For 15 films that contain copper, the density of states near the Fermi level and mean nearest-neighbour distance were calculated with PBE using the unnamed plane-wave code and are given below.

```
crystal          crystal structure                     film  DOS within 0.2 eV of the Fermi level (states/eV per atom)  mean nearest-neighbour distance (Å)
AlCu(001)                        –  13 Å, Cu at the surface                                                       0.26                                2.490
Cu3Sb(100)                    Pmmn                    6.4 Å                                                       0.27                                2.583
Cu5Au(001)                       –  13 Å, Cu at the surface                                                       0.31                                2.579
CuBi(11-20)              NiAs type                    4.4 Å                                                       0.33                                2.613
Al4Cu3(100)                   C2/m                    4.4 Å                                                       0.36                                2.584
ZnCuS2(11-20)                 P3m1                    3.8 Å                                                       0.38                                2.197
Al2Cu(110)            antifluorite                   12.3 Å                                                       0.40                                2.497
CoCuSi4(11-20)                R-3m                    3.9 Å                                                       0.41                                2.330
Al5CoCu(001)                     –  13 Å, Cu at the surface                                                       0.42                                2.488
NiCuAgSn(110)                F-43m                    8.9 Å                                                       0.46                                2.631
SrCu4As2(10-10)               R-3m                    4.9 Å                                                       0.60                                2.509
CuO(101)                  P4_2/mmc                   10.2 Å                                                       0.62                                1.896
YCu(110)                 CsCl type                   12.1 Å                                                       0.80                                2.910
TiCu(100)                   P4/nmm                    9.4 Å                                                       0.87                                2.573
Hf2CuPt(110)                     –   9 Å, Cu at the surface                                                       0.95                                2.736
```

In the present data, the density of states near the Fermi level and the mean nearest-neighbour distance are not related in any evident way. Values of mean nearest-neighbour distance extend from 1.896 Å, calculated for CuO(101), up to 2.910 Å, calculated for YCu(110).